### Crystals that contain platinum: mean nearest-neighbour distance and density

We calculated mean nearest-neighbour distance and density for 7 crystals that contain platinum with PET-OMAD-S, using UPET. The table gives the results. The mean atomic mass is not a calculated result but follows from the formula.

```
crystal       structure  mean nearest-neighbour distance (Å)  density (g/cm³)  mean atomic mass (u)
Rb2PtCl4         P4/mmm                                2.594            3.807                  72.5
VPt2Si3          Pmc2_1                                2.431           10.324                  87.6
ZrPtSi           P4_222                                2.607            9.187                 104.8
Pt4As7N              R3                                2.326           10.780                 109.9
Zn3Pt3Sb2          Pmm2                                2.642           12.602                 128.1
AgPt               Pmmn                                2.747           15.979                 151.5
InTlPt     half-Heusler                                2.799           12.644                 171.4
```

- The largest mean nearest-neighbour distance is found for InTlPt and the smallest mean nearest-neighbour distance for Pt4As7N, at 2.799 Å and 2.326 Å.
- A larger mean nearest-neighbour distance generally goes with a higher mean atomic mass in this set.
- Against this tendency, Rb2PtCl4 has a larger mean nearest-neighbour distance than Pt4As7N (2.594 Å against 2.326 Å) and still a lower mean atomic mass (72.5 u against 109.9 u).